This table gives outward shift of the neighbours and maximum gap near the Fermi level for 12 point defects in crystals that contain sulfur, all values calculated with PBEsol in VASP 6.6.1.

| crystal | crystal structure | defect | mean outward shift of neighbours (Å) | max. gap near the Fermi level (eV) |
|---|---|---|---|---|
| LiHS | Pmc2_1 | S vacancy (site 2 of 2), cell of 23 atoms | -1.6 | 3.494 |
| GePb2S4 | P2_1/c | Ge vacancy, cell of 27 atoms | -0.4 | 1.410 |
| Zn2CdHgS4 | P3m1 | Hg vacancy, cell of 31 atoms | -0.2 | 1.099 |
| Cd4SeS3 | P3m1 | Cd vacancy (site 3 of 4), cell of 31 atoms | -0.1 | 0.985 |
| Ag2S | Cmcm | Ag vacancy (3-fold site), −2.4% biaxial strain in the (001) plane, cell of 23 atoms | -0.1 | 0.997 |
| Mg3Cd3SeS5 | P3m1 | S vacancy (site 3 of 5), cell of 35 atoms | -0.1 | 0.777 |
| Mg2Zn3SeS4 | R3m | S-on-Se antisite, cell of 40 atoms | -0.1 | 1.879 |
| Mg3CdS4 | R3m | Cd vacancy, −1.5% biaxial strain in the (111) plane, cell of 31 atoms | -0.1 | 2.541 |
| Zr2SN2 | P6_3/mmc | N-on-S antisite, cell of 30 atoms | -0.1 | 0.548 |
| SnBiSbS4 | – | Sn vacancy, sheet, cell of 27 atoms | 0.0 | 0.302 |
| K3Na3B2S6 | P-1 | B-on-S antisite (site 1 of 3), cell of 28 atoms | 0.2 | 0.658 |
| Cu3TeS3Cl | R3m | Cl vacancy, cell of 31 atoms | 0.3 | 0.622 |

Among these crystals the maximum gap near the Fermi level is largest for the S vacancy in LiHS (3.494 eV) and smallest for the Sn vacancy in SnBiSbS4 (0.302 eV). A larger outward shift of the neighbours tends to go with a smaller maximum gap near the Fermi level. The tendency does not hold for the Cd vacancy in Mg3CdS4 and the Hg vacancy in Zn2CdHgS4: the outward shift of the neighbours of the Cd vacancy in Mg3CdS4 is larger (-0.1 Å against -0.2 Å), while its maximum gap near the Fermi level is larger (2.541 eV against 1.099 eV). The comparison of the B-on-S antisite in K3Na3B2S6 with the N-on-S antisite in Zr2SN2 also runs counter to the tendency. The outward shift of the neighbours of the B-on-S antisite in K3Na3B2S6 is larger (0.2 Å against -0.1 Å), while its maximum gap near the Fermi level (0.658 eV) is larger than that of the N-on-S antisite in Zr2SN2 (0.548 eV).